### Elastic constant C44, elastic constant C12, maximum zone-centre phonon frequency without LO shift and shear modulus of crystals that contain lead

The table lists the elastic constant C44, elastic constant C12, maximum zone-centre phonon frequency without LO shift and shear modulus of 11 crystals that contain lead, calculated with PET-OMAD-S in UPET.

```
crystal,structure,C44 (GPa),C12 (GPa),"max. phonon at Γ, no LO shift (cm⁻¹)",shear modulus (GPa)
SnPbO3,cubic perovskite,72.38,92,666,81
AuRhPb4,I422,14.78,61,147,19
Sc2Pb2P2C,P-6m2,9.23,57,440,14
CdPb2SeS2,P-3m1,32.47,46,225,23
Li4Au2SnPb,R3m,17.23,42,337,19
ZnPb2Te3,P-3m1,20.58,42,126,12
MgSnPbSe3,P3m1,38.27,31,227,25
Y6SiPbC2,P4/mmm,55.53,26,509,65
SiSn3Pb6,R3m,11.38,26,263,12
KPbSb,P4/nmm,4.61,20,107,4
La2Sc2SiPb,I4mm,5.42,5,244,21
```

A higher shear modulus mostly goes with a higher elastic constant C44 in this table. The tendency does not hold for La2Sc2SiPb and ZnPb2Te3. Although La2Sc2SiPb has a higher shear modulus, 21 GPa against 12 GPa, its elastic constant C44 of 5.42 GPa is lower than the 20.58 GPa of ZnPb2Te3. The values of shear modulus span from 81 GPa for SnPbO3 down to 4 GPa for KPbSb.